### Crystals that contain nitrogen: minimum optical phonon frequency and longitudinal speed of sound

Collected here are 19 crystals that contain nitrogen together with their minimum optical phonon frequency and longitudinal speed of sound, as calculated in UPET with PET-MAD-S 1.6+D3(BJ).

```
crystal     structure  min. optical phonon at Γ (cm⁻¹)  longitudinal speed of sound (km/s)
YScGaN3          Pmmm                           −160.1                               7.502
Al4GaN5           R3m                            116.0                               9.702
SrCa2AsN       P4/mmm                             58.9                               5.820
GaN          wurtzite                            141.9                               7.415
Hf3Si3N8           R3                             77.7                               5.996
Hf3Si3N8         R-3m                            122.8                               6.607
YSc2InN4         R-3m                            104.5                               7.697
YScInN3          Pmmm                             83.3                               7.320
Zr3Si3N8          P-6                           −225.0                               6.242
Al2PN          Pmc2_1                            151.9                               9.108
Y2Sc3Al2N7        R3m                             90.2                               8.853
YSc4N5         I4/mmm                            137.8                               9.137
Si2SnN4          Imma                            132.7                               9.710
SiBPN4             R3                            193.4                              11.419
LuScInN3         Imm2                            120.5                               6.447
Al4N3F3            C2                            158.5                               8.675
AgC2N3           Cmcm                             21.7                               3.192
GaIn4N5           R3m                             52.8                               5.752
ScInN2       I4_1/amd                            152.1                               7.438
```

The minimum optical phonon frequency ranges from −225.0 cm⁻¹ for Zr3Si3N8 up to 193.4 cm⁻¹ for SiBPN4. On the whole, the longitudinal speed of sound is higher where the minimum optical phonon frequency is higher, although the rule is not strict. ScInN2 and Al4GaN5 provide a counterexample. The minimum optical phonon frequency of ScInN2 is higher (152.1 cm⁻¹ against 116.0 cm⁻¹), but the longitudinal speed of sound of ScInN2 is lower (7.438 km/s against 9.702 km/s).

When reading the phonon frequencies below, treat each negative number as an imaginary frequency. Its presence means that the structure is not stable in this form.